This table gives mean nearest-neighbour distance and density for 8 crystals that contain niobium. Calculations done in the unnamed code at the HISS level. Not computed: mean atomic mass. It is fixed by the formula.

| crystal | structure | mean nearest-neighbour distance (Å) | mean atomic mass (u) | density (g/cm³) |
|---|---|---|---|---|
| TaNbN2 | Pbcm | 2.18 | 75.47 | 12.06 |
| Nb3V3CoRh | R3 | 2.48 | 74.17 | 8.46 |
| TaNb5 | F-43m | 2.85 | 107.58 | 9.72 |
| TiNb2CN2 | I4/mmm | 2.10 | 45.62 | 7.32 |
| Ti2TaNbAl4 | I4/mmm | 2.80 | 59.69 | 6.10 |
| ZrNb2CN2 | I4/mmm | 2.18 | 52.84 | 7.88 |
| HfNb5B4 | P4/m | 2.21 | 68.63 | 8.93 |
| Ta5Nb | R-3m | 2.81 | 166.28 | 14.97 |

Crystals with a larger mean nearest-neighbour distance mostly have a higher mean atomic mass too. Not without exceptions. Compare Ti2TaNbAl4 and TaNbN2. Ti2TaNbAl4 has the larger mean nearest-neighbour distance, 2.80 Å against 2.18 Å. But its mean atomic mass is lower, 59.69 u against 75.47 u. Largest value of mean nearest-neighbour distance is for TaNb5 (2.85 Å). Smallest is for TiNb2CN2 (2.10 Å).